The table lists 9 bromine-doped crystals that contain sulfur with their maximum atomic spin moment and change in volume per atom. All values were calculated with PBE+D3(BJ) in VASP 6.6.1.

```
crystal    crystal structure                      defect  max. spin moment of an atom (μB)  change in volume (%)
VMoSe2S2                P3m1  Br-doped, cell of 24 atoms                              0.57                 -0.87
ScVSe2S2                P3m1  Br-doped, cell of 24 atoms                              0.74                  1.69
VMoS4                  P-6m2  Br-doped, cell of 24 atoms                              0.00                  1.43
AlPS4                   P222  Br-doped, cell of 24 atoms                              0.23                  3.42
VMo3Te2S6               P3m1  Br-doped, cell of 36 atoms                              0.64                  0.74
Sc2CuSeS3              P-6m2  Br-doped, cell of 28 atoms                              0.05                 -0.23
VWTe2S2                P-6m2  Br-doped, cell of 24 atoms                              0.28                 -0.07
Se5S                      C2  Br-doped, cell of 36 atoms                              0.31                  1.24
VWSe2S2                P-6m2  Br-doped, cell of 24 atoms                              0.71                  0.17
```

For these crystals, the change in volume per atom and the maximum atomic spin moment appear to be unrelated.